The workflow computed mean nearest-neighbour distance and density for 16 crystals that contain selenium. It used PBEsol as the method and VASP as the program. The results are collected in the following table. The mean atomic mass is fixed by the composition. The calculations play no part in it.

```
crystal        structure  mean nearest-neighbour distance (Å)  density (g/cm³)  mean atomic mass (u)
CdPb3Te3Se        P4/mmm                                3.120            8.068                 149.5
Cd2SeS              Pmmn                                2.716            6.623                  84.0
Mg3Zn3Se5S            Cm                                2.446            4.073                  58.0
BaPbSe2           P4/mmm                                3.169            6.540                 125.6
Pb3TeSe2            P2/m                                3.082            8.338                 151.2
CaMg2Se3           P-3m1                                2.767            4.122                  54.3
PdSe              P4_2/m                                2.433            7.898                  92.7
ZnWSe4                Cc                                2.434            6.981                  94.2
GeSn3Te2Se2           Cm                                2.839            6.254                 105.2
CuAg3P4Se4            Pm                                2.288            5.385                  68.9
Cd4TeSeS2           Cmmm                                2.785            6.701                  90.0
Sn3Pb3Te2SeS3         Cm                                2.900            7.079                 117.3
Zn3Hg2Se3S2          R3m                                2.434            6.326                  89.8
In2Se             I4/mmm                                3.110            5.607                 102.9
InCuSe2              R3m                                2.450            5.811                  84.1
ZnHg3Se2S2            Pm                                2.469            7.236                 111.2
```

The mean nearest-neighbour distance ranges from 2.288 Å for CuAg3P4Se4 to 3.169 Å for BaPbSe2. Sorting by mean nearest-neighbour distance gives a rough picture of the mean atomic mass. Crystals with a larger mean nearest-neighbour distance mostly also have a higher mean atomic mass.

The tendency does not hold for every pair. For CaMg2Se3, the mean nearest-neighbour distance is larger than for PdSe (2.767 Å and 2.433 Å), but the mean atomic mass is lower (54.3 u and 92.7 u). Pb3TeSe2 and In2Se stand close together in mean nearest-neighbour distance, at 3.082 Å and 3.110 Å. In mean atomic mass they are clearly apart, at 151.2 u and 102.9 u.